Maximum zone-centre phonon frequency without LO shift and lattice parameter a of crystals with the rock-salt structure that contain sulfur

This section reports calculated maximum zone-centre phonon frequency without LO shift and lattice parameter a for 6 crystals with the rock-salt structure that contain sulfur. All values come from SevenNet-l3i5 calculations carried out in SevenNet.

| crystal | max. phonon at Γ, no LO shift (cm⁻¹) | a (Å) |
|---|---|---|
| CeS | 240.99 | 5.683 |
| ThS | 233.99 | 5.720 |
| PbS | 35.57 | 6.009 |
| LaS | 244.60 | 5.879 |
| CdS | 111.25 | 5.506 |
| MnS | 181.25 | 5.120 |

The highest maximum zone-centre phonon frequency without LO shift in the table belongs to LaS (244.60 cm⁻¹). The lowest maximum zone-centre phonon frequency without LO shift belongs to PbS (35.57 cm⁻¹). The maximum zone-centre phonon frequency without LO shift and the lattice parameter a do not appear to be related in any consistent way here.